## Table: work function and density of states near the Fermi level of films with (001) faces

We ran WC calculations in GPAW for 13 films with (001) faces. The table gives the resulting work function and density of states near the Fermi level for each of them. Before these calculations, all structures were relaxed with PBE.

```
crystal,crystal structure,film,work function (eV),DOS within 0.2 eV of the Fermi level (states/eV per atom)
Ga4Ni3(001),C2/m,9.3 Å,4.46,0.542
Mo(001),bcc,6.3 Å,3.92,1.339
AlNiCu3(001),–,"11 Å, Al at the surface",4.44,0.443
TiSi(001),Pnma,12.5 Å,4.10,0.800
NiCu3Ag(001),–,"11 Å, Ag at the surface",4.30,0.490
TaC(001),rock salt,9.0 Å,3.63,0.320
TiSi2(001),Fddd,6.4 Å,3.84,0.923
MoSi2(001),I4/mmm,7.9 Å,4.48,0.530
In2AuSn2(001),C2/m,6.4 Å,4.24,0.438
WSi2(001),I4/mmm,11.7 Å,4.53,0.525
CaAg(001),Cmcm,9.4 Å,3.17,0.577
AlCo(001),P2_13,6.9 Å,4.54,1.199
Al5Cd(001),P2/m,7.2 Å,4.03,0.463
```

The density of states near the Fermi level is highest for Mo(001) (1.339 states/eV per atom) and lowest for TaC(001) (0.320 states/eV per atom). There is no clear connection between the density of states near the Fermi level and the work function of these crystals.